All entries are calculated values: the work function and density of states near the Fermi level of 11 films that contain carbon, computed with vdW-DF-cx using SIESTA. Prior to these calculations, all structures were relaxed with PBE.

| crystal | crystal structure | film | work function (eV) | DOS within 0.2 eV of the Fermi level (states/eV per atom) |
|---|---|---|---|---|
| ZrTa2C3(001) | Immm | 19.3 Å | 4.127 | 0.304 |
| Al4SiC2(11-20) | R-3m | 8.9 Å | 4.008 | 0.074 |
| TaNbTeC(100) | Imm2 | 4.8 Å | 3.957 | 0.837 |
| TaC(110) | rock salt | 9.5 Å | 3.954 | 0.366 |
| TaNbC2(10-10) | R-3m | 3.7 Å | 3.659 | 0.487 |
| WMoC(010) | P2_12_12 | 10.5 Å | 3.433 | 0.695 |
| ZrTiCS(11-20) | R3m | 6.7 Å | 3.210 | 0.569 |
| Hf2InC(10-10) | P6_3/mmc | 14.4 Å | 3.172 | 0.506 |
| LaNiC2(010) | Amm2 | 9.1 Å | 3.117 | 0.471 |
| Hf5CN4(110) | I4/m | 10.2 Å | 2.364 | 0.319 |
| Zr2HfCN2(001) | Immm | 19.6 Å | 2.143 | 0.284 |

Work function and density of states near the Fermi level do not appear to be related in any clear way here. The work function ranges from 2.143 eV for Zr2HfCN2(001) to 4.127 eV for ZrTa2C3(001).